Results for crystals of four elements: mean nearest-neighbour distance, minimum direct gap, effective electron mass and formation energy

For 13 crystals of four elements, the mean nearest-neighbour distance, minimum direct gap, effective electron mass and formation energy given here were obtained from calculations with r2SCAN, performed in VASP 6.6.1.

| crystal | mean nearest-neighbour distance (Å) | minimum direct gap (eV) | electron mass (mₑ) | formation energy (eV/atom) |
|---|---|---|---|---|
| GaB2SbAs2 (I-4m2) | 2.222 | 0.4 | 0.20 | 0.06 |
| InBAsP (Pmn2_1) | 2.131 | 0.5 | 0.35 | -0.09 |
| MgGe2SnN4 (Cm) | 1.909 | 1.8 | 0.61 | -0.20 |
| CdAg2SnS4 (Ama2) | 2.456 | 0.4 | 0.11 | -0.45 |
| Be2Hg2SeS3 (P3m1) | 2.278 | 0.8 | 0.15 | -0.52 |
| Al3Ga2InP6 (P31m) | 2.379 | 2.1 | 0.31 | -0.60 |
| SrAu2SiS4 (I222) | 2.306 | 2.1 | 0.31 | -0.95 |
| YSc3In4N8 (P3m1) | 2.140 | 1.3 | 0.22 | -1.00 |
| NaAlTeS (Pmm2) | 2.496 | 0.9 | 0.28 | -1.02 |
| TaNb2BiO10 (Amm2) | 1.889 | 1.9 | 1.04 | -2.32 |
| ScGa2InO6 (P-3m1) | 1.982 | 2.9 | 0.32 | -2.49 |
| ZrHf2SiO8 (P2) | 1.908 | 4.2 | 0.94 | -3.50 |
| LaLuSc2O6 (Pm) | 2.128 | 3.8 | 1.40 | -3.72 |

- As a rule, though with some deviations, the crystals whose effective electron mass is larger are those whose mean nearest-neighbour distance is smaller.
- A counterexample is provided by Al3Ga2InP6 and GaB2SbAs2. With an effective electron mass of 0.31 mₑ, Al3Ga2InP6 exceeds the 0.20 mₑ of GaB2SbAs2 in this respect, yet its mean nearest-neighbour distance is larger: 2.379 Å, as opposed to 2.222 Å for GaB2SbAs2.
- On average, the effective electron mass is 0.92 mₑ for the 4 crystals that contain oxygen and 0.28 mₑ for the others.
- Among the crystals in the table, LaLuSc2O6 has the largest effective electron mass, at 1.40 mₑ, and CdAg2SnS4 has the smallest effective electron mass, at 0.11 mₑ.

Calculations of this kind do not establish whether all of these crystals can be synthesized, and some of them exist only as theoretical structures.